Table of sheets that contain molybdenum with their minimum direct gap and mean nearest-neighbour distance

For 7 sheets that contain molybdenum, the table gives minimum direct gap and mean nearest-neighbour distance. Everything in it was computed with PBE+D3(BJ) in VASP.

| crystal | form | minimum direct gap (eV) | mean nearest-neighbour distance (Å) |
|---|---|---|---|
| Mo2Se3S | single layer | 1.573 | 2.465 |
| NbReMo2S8 | 2 layers | 1.124 | 2.399 |
| TaNbMo2O11 | single layer | 2.519 | 1.813 |
| MoPBr | single layer | 0.307 | 2.509 |
| MoS2 | turned 180°, S over S | 1.794 | 2.401 |
| MoAsI | single layer | 0.432 | 2.648 |
| W3MoTeS7 | single layer | 1.713 | 2.429 |

The mean nearest-neighbour distance ranges from 1.813 Å for TaNbMo2O11 up to 2.648 Å for MoAsI. Going up in mean nearest-neighbour distance, the minimum direct gap mostly goes down: a larger mean nearest-neighbour distance tends to come with a smaller minimum direct gap. W3MoTeS7 doesn't fit that tendency. Its mean nearest-neighbour distance is larger than that of NbReMo2S8 (2.429 Å against 2.399 Å), yet its minimum direct gap is larger (1.713 eV against 1.124 eV).